### Calculated ionisation energy, band gap and surface energy for films that contain sulfur

Below, the ionisation energy, band gap and surface energy are listed for 15 films that contain sulfur. These values were obtained from calculations with r2SCAN in GPAW.

```
crystal           crystal structure    film  ionisation energy (eV)  band gap (eV)  surface energy (J/m²)
BeS(110)                zinc blende  10.3 Å                     6.8            3.4                   0.70
MgCdS2(11-20)                  P3m1   4.1 Å                     6.7            3.4                   0.47
ZrHfS4(100)                   I-4m2  10.1 Å                     6.3            1.3                   0.33
ZnS(110)                zinc blende   7.7 Å                     6.3            3.0                   0.54
Zn2BeSeS2(11-20)               P3m1   5.6 Å                     6.2            2.7                   0.46
CdS(10-10)                 wurtzite   7.1 Å                     6.2            2.0                   0.41
CdZnS2(11-20)                   R3m   5.9 Å                     6.2            2.4                   0.48
Cd5Se2S3(010)                    Cm   4.2 Å                     6.1            2.4                   0.35
Cd3Se2S(100)                   Imm2   8.6 Å                     6.1            1.9                   0.38
Ag2S(010)                      Cmcm   3.5 Å                     6.1            2.7                   0.21
Cd2SeS(100)                  Pmn2_1   6.3 Å                     6.0            2.0                   0.44
HgS(110)                zinc blende  16.7 Å                     5.8            0.6                   0.25
BiS2(001)                      C2/m   4.4 Å                     5.8            1.8                   0.12
Li2S(110)              antifluorite  22.1 Å                     5.6            4.0                   0.58
Cs2S3(100)                   Cmc2_1   7.6 Å                     4.3            2.0                   0.19
```

Of all crystals listed, BeS(110) has the highest surface energy, at 0.70 J/m², and BiS2(001) the lowest, at 0.12 J/m². A tendency can be seen for the surface energy to be higher where the band gap is larger. An exception is seen with Ag2S(010) and CdS(10-10): Ag2S(010) has the larger band gap (2.7 eV against 2.0 eV), yet its surface energy (0.21 J/m²) is lower than that of CdS(10-10) (0.41 J/m²). A further exception is found for Cs2S3(100) and ZrHfS4(100): Cs2S3(100) has the larger band gap (2.0 eV against 1.3 eV), yet its surface energy is lower than that of ZrHfS4(100) (0.19 J/m² against 0.33 J/m²).